## The change in volume per atom and distance to the site's neighbours of point defects in crystals that contain lead from calculations

This table gives calculated change in volume per atom and distance to the site's neighbours for 11 point defects in crystals that contain lead. All values come from PBE calculations that we run in VASP.

| crystal | crystal structure | defect | change in volume (%) | mean distance to neighbours (Å) |
|---|---|---|---|---|
| BaSn2PbO6 | I-42m | Sc-doped, cell of 30 atoms | -0.13 | 2.12 |
| SrNb2PbO6 | P4/mmm | P-doped, cell of 30 atoms | 3.91 | 2.35 |
| ZrTiPb2O6 | P4mm | 8.33% P | 10.16 | 2.59 |
| Ni3SnPbS2 | R-3m | Cu-doped, cell of 28 atoms | -3.47 | 2.70 |
| SnPbSeS | R3m | 25% Li | -4.88 | 2.88 |
| Mg2Pb4SeS5 | P3m1 | Sb-doped, cell of 36 atoms | -0.86 | 2.88 |
| PbS | rock salt | 6.25% In | -0.58 | 2.94 |
| Pb6Se5S | C2/m | 20% P | -3.23 | 2.94 |
| Nb3Pb | Pm-3n | 12.5% In | -0.33 | 2.98 |
| PdPb2 | I4/mcm | Au-doped, cell of 24 atoms | 1.42 | 3.07 |
| CdPbTe2 | R-3m | 14.3% Bi | 1.45 | 3.16 |

- The distance to the site's neighbours does not follow the change in volume per atom in any clear way here.
- If we split the table, the 3 crystals that contain oxygen reach a mean distance to the site's neighbours of 2.35 Å, and the rest reach 2.94 Å.
- Of all the crystals here, CdPbTe2 with 14.3% Bi shows the largest distance to the site's neighbours, at 3.16 Å, while Sc-doped BaSn2PbO6 shows the smallest distance to the site's neighbours, at 2.12 Å.